### Point defects in crystals that contain zinc: distance to the site's neighbours and change in volume per atom

The values in this table are distance to the site's neighbours and change in volume per atom for 9 point defects in crystals that contain zinc, calculated in UPET 0.3.1 at the PET-OMat-S+D3(BJ) level.

| crystal | crystal structure | defect | mean distance to neighbours (Å) | change in volume (%) |
|---|---|---|---|---|
| ZnS | zinc blende | 25% Ag | 2.450 | 3.58 |
| Zn4Te2SeS | P3m1 | B-doped, cell of 32 atoms | 2.234 | -2.20 |
| Zn3Se2S | P6_3mc | 25% I | 2.864 | 6.87 |
| ZnO | wurtzite | 12.5% N | 1.944 | -0.31 |
| ZnGeN2 | R-3m | Mg-doped, cell of 28 atoms | 2.211 | -0.21 |
| Zn5CdSe3S3 | P3m1 | P-doped, cell of 36 atoms | 2.294 | 0.32 |
| Zn4SeS3 | Pm | 25% In | 2.648 | 10.35 |
| ZnCd2SeS2 | P3m1 | 12.5% As | 2.508 | 1.32 |
| ZnTe | zinc blende | Ta-doped, cell of 32 atoms | 2.728 | 1.20 |

On the whole, the change in volume per atom rises along with the distance to the site's neighbours: where the distance to the site's neighbours is larger, the change in volume per atom is usually larger too. An example that does not fit is Ta-doped ZnTe against ZnS with 25% Ag: 2.728 Å against 2.450 Å in distance to the site's neighbours, but 1.20 % against 3.58 % in change in volume per atom, so the change in volume per atom of Ta-doped ZnTe is smaller. Zn4SeS3 with 25% In has the largest change in volume per atom, at 10.35 %, while B-doped Zn4Te2SeS has the smallest, at -2.20 %.